### Mean nearest-neighbour distance, surface energy and work function in a set of films that contain copper

For 11 films that contain copper, the mean nearest-neighbour distance, surface energy and work function were calculated with r2SCAN, using the unnamed plane-wave code, and the results are collected in the following table.

```
crystal           crystal structure    film  mean nearest-neighbour distance (Å)  surface energy (J/m²)  work function (eV)
LaCuAuGe2(100)                I-4m2  10.7 Å                                 2.65                    1.2                3.98
Nb2Al3Cu(10-10)            P6_3/mmc   8.8 Å                                 2.59                    2.2                4.22
Cu3Sn(001)                     Pmmn  14.3 Å                                 2.59                    0.9                4.56
MnInCu4(10-10)               P6_3mc  12.7 Å                                 2.54                    1.4                4.40
In2CuAsSe2(100)               I-4m2   6.3 Å                                 2.50                    0.6                4.55
Cu3Pd(311)               Cu3Au type   5.5 Å                                 2.49                    1.8                4.55
NiCu(110)                    P4/mmm   8.7 Å                                 2.44                    2.2                4.87
Ni2Cu5(100)                    C2/m   4.1 Å                                 2.40                    2.0                4.54
GaCoCuAs(010)                Pmn2_1   5.8 Å                                 2.39                    1.7                4.58
ScCu2N2Cl(11-20)              P-6m2   7.9 Å                                 2.02                    0.6                4.75
Ba2YCu3O6(101)               P4/mmm   7.4 Å                                 2.00                    1.1                4.15
```

For this set, the surface energy and the mean nearest-neighbour distance appear to be unrelated.